# Elastic constant C12, elastic constant C33 and density, crystals that contain barium

Table lists 12 crystals that contain barium with elastic constant C12, elastic constant C33 and density, calculated with CHGNet 0.3.0 in the chgnet package. The mean atomic mass needs no calculation and is given from the formula. Whether every crystal listed here can be synthesized is not settled by calculations of this kind, and some are known only on paper.

```
crystal        structure  C12 (GPa)  C33 (GPa)  mean atomic mass (u)  density (g/cm³)
BaIn2As2        P6_3/mmc         25         29                103.36              5.4
BaCd2As2           P-3m1         34         38                102.40              5.9
Ba2PbO4           I4/mmm         44        154                 77.98              7.0
BaHfSO2           P4/mmm        136        137                 75.98              6.9
Ba2Fe2Se2Cl2O     I4/mmm         67         70                 70.13              5.1
Ba2NbBiO6         P4/mmm         84        181                 67.25              6.8
Ba2Fe2Se2OF2      I4/mmm         51         56                 66.48              5.5
Ba2Fe2H2Se2O      I4/mmm         58         45                 62.48              5.4
Ba2ZrO4           I4/mmm         52        158                 61.41              5.8
Ba2TiO4           I4/mmm         56        123                 55.22              5.8
BaCoCO2           P4/mmm        105        260                 48.05              6.1
Ba2VFeO6          P4/mmm        101        177                 47.74              6.0
```

Crystals with a higher elastic constant C12 mostly have a higher elastic constant C33 as well. Counterexample: elastic constant C12 of Ba2Fe2H2Se2O is higher than that of Ba2PbO4 (58 GPa, 44 GPa), yet the elastic constant C33 of Ba2Fe2H2Se2O is lower (45 GPa, 154 GPa). Of all entries, BaCoCO2 has the highest elastic constant C33 and BaIn2As2 the lowest (260 GPa and 29 GPa).